The table lists the density of states near the Fermi level, mean nearest-neighbour distance and density of 13 crystals that contain gallium, calculated with PBEsol in GPAW. The mean atomic mass required no calculation. It was determined from the formula of each crystal.

| crystal | structure | DOS within 0.2 eV of the Fermi level (states/eV per atom) | mean nearest-neighbour distance (Å) | density (g/cm³) | mean atomic mass (u) |
|---|---|---|---|---|---|
| AlGaBi2 | R3m | 0.0 | 2.7414 | 6.712 | 129 |
| GaBi | zinc blende | 0.1 | 2.7395 | 7.311 | 139 |
| Zn3Ga2Ag3 | P-6m2 | 0.2 | 2.7819 | 8.780 | 82 |
| LaLuGa2S6 | P4/mmm | 0.2 | 2.5110 | 5.288 | 65 |
| GaAl3As4 | P-3m1 | 0.3 | 2.6275 | 5.088 | 56 |
| MnGaSe2I | P2/m | 0.3 | 2.5689 | 5.327 | 82 |
| ZnAl2Ga2Pt | R3m | 0.3 | 2.5363 | 7.234 | 76 |
| YGaH2S2 | Pmm2 | 0.4 | 2.1664 | 4.551 | 37 |
| MnGa2Ir | P4/mmm | 0.4 | 2.6014 | 11.919 | 97 |
| Ta2AlGa | Pmmm | 0.4 | 2.7989 | 11.688 | 115 |
| GaNi | CsCl type | 0.4 | 2.4951 | 8.917 | 64 |
| CaGa | Cmcm | 0.5 | 2.8991 | 3.648 | 55 |
| SrGaCu2 | R-3m | 0.5 | 2.6016 | 5.764 | 71 |

Of all entries, the density of MnGa2Ir was highest (11.919 g/cm³), and that of CaGa was lowest (3.648 g/cm³). As a tendency, the mean atomic mass was higher for crystals with a higher density.

One exception was GaNi: its density was higher than that of MnGaSe2I (8.917 g/cm³ against 5.327 g/cm³), yet its mean atomic mass was lower (64 u against 82 u). Although its atoms were heavier, MnGaSe2I was the less dense of the two because they took up more room, with a volume per atom of 25.53 Å³ against 11.96 Å³ for GaNi. Although GaBi and ZnAl2Ga2Pt were nearly matched in density (7.311 g/cm³ against 7.234 g/cm³), the mean atomic mass came out at 139 u for GaBi and 76 u for ZnAl2Ga2Pt.